Survey of shear modulus, Debye temperature and elastic constant C33 in crystals that contain selenium

For 8 crystals that contain selenium, the shear modulus, Debye temperature and elastic constant C33 were calculated with PBEsol in VASP 6.6.1. The results follow. Mean atomic mass is determined by the formula and was not calculated.

| crystal | shear modulus (GPa) | elastic Debye temperature (K) | C33 (GPa) | mean atomic mass (u) |
|---|---|---|---|---|
| Mg3Se2S (P3m1) | 15.99 | 268.39 | 84 | 43.82 |
| MgZn3Se2S2 (R3m) | 25.54 | 293.79 | 117 | 55.31 |
| Mg2HgSeS2 (P3m1) | 16.10 | 218.50 | 85 | 65.38 |
| Zn5TeSe2S2 (I-4m2) | 29.02 | 283.47 | 88 | 67.66 |
| Mg2Cd3Se5 (I-4m2) | 15.05 | 198.35 | 59 | 78.07 |
| CdSnSeS (R3m) | 25.30 | 237.82 | 86 | 85.54 |
| MgPbTeSe (R3m) | 26.29 | 218.47 | 80 | 109.52 |
| Hg5Te2Se3 (R3m) | 13.75 | 140.09 | 76 | 149.51 |

Zn5TeSe2S2 shows the highest shear modulus of the set, 29.02 GPa, and Hg5Te2Se3 the lowest, 13.75 GPa. Where the shear modulus is higher, the elastic constant C33 is mostly higher too. An exception is MgPbTeSe. With a higher shear modulus than Mg2HgSeS2 (26.29 GPa and 16.10 GPa), it has the lower elastic constant C33 (80 GPa and 85 GPa). With almost equal shear moduli, 25.54 GPa for MgZn3Se2S2 and 25.30 GPa for CdSnSeS, the two crystals still differ markedly in elastic constant C33: 117 GPa against 86 GPa.